The table lists the elastic constant C12, elastic constant C44, Young's modulus and lattice parameter a of 7 crystals with the zinc-blende structure that contain carbon, calculated with PET-OMat-S in UPET 0.3.1.

```
crystal,C12 (GPa),C44 (GPa),Young's modulus (GPa),a (Å)
TaC,189.09,67,160,4.835
NbC,166.83,62,144,4.862
TiC,136.16,65,137,4.736
HfC,133.12,64,130,5.035
SiC,124.12,235,430,4.376
ZrC,116.31,55,112,5.093
SnC,78.88,113,211,5.082
```

The Young's modulus is highest for SiC and lowest for ZrC. Crystals with a higher Young's modulus tend to have a higher elastic constant C44 as well. A departure from this pattern appears for NbC and TiC. The Young's modulus is higher for NbC (144 GPa) than for TiC (137 GPa), yet the elastic constant C44 is lower for NbC (62 GPa) than for TiC (65 GPa). Moving one element down its group gives the series TiC 137 GPa, ZrC 112 GPa, HfC 130 GPa, and the Young's modulus shows no steady trend.